This file covers 8 crystals that contain gallium. Their formation energy, density and mean nearest-neighbour distance are results of calculations with PBE in VASP, not measured values. Mean atomic masses are included for reference. They follow from the formula of each crystal.

<table>
<tr><th>crystal</th><th>structure</th><th>formation energy (eV/atom)</th><th>density (g/cm³)</th><th>mean atomic mass (u)</th><th>mean nearest-neighbour distance (Å)</th></tr>
<tr><td>Ga2InAs3</td><td>P3m1</td><td>-0.2861</td><td>5.2</td><td>79.84</td><td>2.5171</td></tr>
<tr><td>AgGaS2</td><td>I-42d</td><td>-0.5090</td><td>4.5</td><td>60.43</td><td>2.3783</td></tr>
<tr><td>GaIn2N3</td><td>Cm</td><td>-0.0511</td><td>6.5</td><td>56.90</td><td>2.0567</td></tr>
<tr><td>Ga2GeC</td><td>P6_3/mmc</td><td>0.5062</td><td>6.3</td><td>56.02</td><td>2.3331</td></tr>
<tr><td>Al3Ga4As4N3</td><td>R3m</td><td>-0.2294</td><td>4.6</td><td>50.11</td><td>2.1395</td></tr>
<tr><td>Al2GaInP2N2</td><td>Pm</td><td>-0.3745</td><td>4.1</td><td>41.06</td><td>2.1045</td></tr>
<tr><td>Al4Ga4AsN7</td><td>Pm</td><td>-0.6470</td><td>4.7</td><td>34.99</td><td>1.9598</td></tr>
<tr><td>LaGaB2O6</td><td>R3</td><td>-2.5615</td><td>4.5</td><td>32.62</td><td>1.5542</td></tr>
</table>

Across the table, the density mostly rises with the formation energy, though not in every case. One case that departs from this is Al2GaInP2N2, whose formation energy of -0.3745 eV/atom exceeds the -0.6470 eV/atom of Al4Ga4AsN7, while its density of 4.1 g/cm³ is lower than the 4.7 g/cm³ of Al4Ga4AsN7. Within the table, the formation energy is highest for Ga2GeC, at 0.5062 eV/atom, and lowest for LaGaB2O6, at -2.5615 eV/atom.